Data on formation energy and lattice parameter a for crystals of space group P-4

Calculations with PBEsol in the unnamed code gave the formation energy and lattice parameter a shown here for 6 crystals of space group P-4.

| crystal | formation energy (eV/atom) | a (Å) |
|---|---|---|
| ScGaN2O8 | -1.0068 | 4.68 |
| ScGaAs2O8 | -1.8555 | 5.31 |
| Sr3CaTi2Pb2O12 | -2.4733 | 5.62 |
| ScGaP2O8 | -2.5128 | 5.17 |
| SrCa3Ti2Pb2O12 | -2.4508 | 5.57 |
| MgSiSbAs | -0.1403 | 6.21 |

Sorting the entries by lattice parameter a does not bring the formation energy into any clear order.

These results do not indicate whether every crystal listed can be made. Some of them exist only on paper.